## Point defects in crystals that contain rubidium: substitution energy and maximum atomic spin moment

Here we have 13 point defects in crystals that contain rubidium, and for each one the table lists the substitution energy and maximum atomic spin moment, which we calculated with PBEsol in GPAW 26.7.0.

```
crystal     crystal structure                                                               defect  substitution energy (eV)  max. spin moment of an atom (μB)
RbMo3Te3               P6_3/m                                           Ba-doped, cell of 28 atoms                      -0.8                               0.1
RbKAs2F12                 P-1                                           Si-doped, cell of 32 atoms                      -2.1                               0.1
RbTlO                  P4/nmm                                            P-doped, cell of 24 atoms                       3.3                               0.2
CsRbNiF6                F-43m                                           Sr-doped, cell of 36 atoms                      -3.3                               0.2
RbLiS                  P4/nmm                                           Sb-doped, cell of 24 atoms                       3.5                               0.2
Rb2IBr                 P4/mmm                                           Se-doped, cell of 32 atoms                       2.7                               0.3
RbKTiCl6                F-43m                                            V-doped, cell of 36 atoms                       2.4                               1.0
CsRbSCl6                F-43m                                            V-doped, cell of 36 atoms                      -4.6                               1.0
RbFe2As2               I4/mmm                                           Sr-doped, cell of 25 atoms                      -0.9                               1.5
RbAgO                  I4/mmm                                           Co-doped, cell of 36 atoms                       0.0                               1.8
Rb2AgMoCl6              Fm-3m                                            S-doped, cell of 30 atoms                       1.3                               2.3
RbVF3        cubic perovskite                                           Sn-doped, cell of 40 atoms                       1.7                               2.5
RbMnSb                 P4/nmm  Zn-doped, −1.5% biaxial strain in the (001) plane, cell of 24 atoms                      -0.4                               3.7
```

So here the maximum atomic spin moment doesn't follow the substitution energy in any obvious way. These are neutral defects. Their energies are given for exchanging atoms with the pure elements.